## Minimum direct gaps of crystals that contain hydrogen

For 17 crystals that contain hydrogen I calculated minimum direct gaps with HSE06@PBE. The runs were done in GPAW, and the results are in the table. The structures had been relaxed with PBEsol beforehand. Mean atomic mass comes from the formula alone, not from the calculations.

```
crystal           minimum direct gap (eV)  mean atomic mass (u)
BaGaGeH (P3m1)                       0.60                    70
Ag2HCl (R-3m)                        1.10                    63
KLuZnH6 (P3m1)                       2.59                    32
NbBiH2O6 (R-3)                       2.76                    40
Na2PtH4 (I4/mmm)                     3.21                    35
Li2PtH4 (I4/mmm)                     3.30                    30
CsRb3H4 (Pm-3m)                      3.37                    49
Na2PdH4 (I4/mmm)                     3.45                    22
AgHF2 (R-3m)                         3.53                    37
YH2F (P4/mmm)                        3.83                    27
NaLi3H8N4 (I-4)                      4.28                     7
NaHO (P2_1/m)                        4.80                    13
NaMgHBr2 (Pmmm)                      5.06                    42
Na4H3F (Pm-3m)                       5.91                    14
Mg4H7F (Amm2)                        5.97                    10
MgZnHF3 (Cmcm)                       7.24                    25
NaHF2 (R-3m)                         9.15                    15
```

As minimum direct gap goes up, mean atomic mass mostly goes down: entries with a larger minimum direct gap usually show a lower mean atomic mass. NaMgHBr2 and Li2PtH4 do not fit the tendency. The minimum direct gap of NaMgHBr2 is larger (5.06 eV against 3.30 eV), while its mean atomic mass is higher (42 u against 30 u).